For 10 crystals of space group R3m we have calculated the formation energy, density and volume per atom with r2SCAN, using VASP 6.6.1, and the results are collected in the following table.

```
crystal	formation energy (eV/atom)	density (g/cm³)	volume per atom (Å³)
Zr3Ta4C7	-0.898	10.784	11.90
NiCu2Ag3Bi2	0.253	10.699	17.99
YTaCu8Ag2	-0.060	9.815	14.01
Cd2SnPb2Te5	-0.415	7.351	31.53
Ge2Sn5C3	0.590	6.014	21.39
ZrTiSn2O6	-2.584	5.766	13.61
Ga4In3As5P2	-0.401	5.146	24.43
Si6GeSnC6	0.103	4.174	12.27
B5As2P3	-0.319	3.958	12.45
Si12Ge3Sn	0.053	3.272	21.37
```

The volume per atom is largest for Cd2SnPb2Te5, where it reaches 31.53 Å³, and smallest for Zr3Ta4C7, where it comes to 11.90 Å³. Within this set of crystals, the formation energy and the volume per atom vary without any clear connection between them.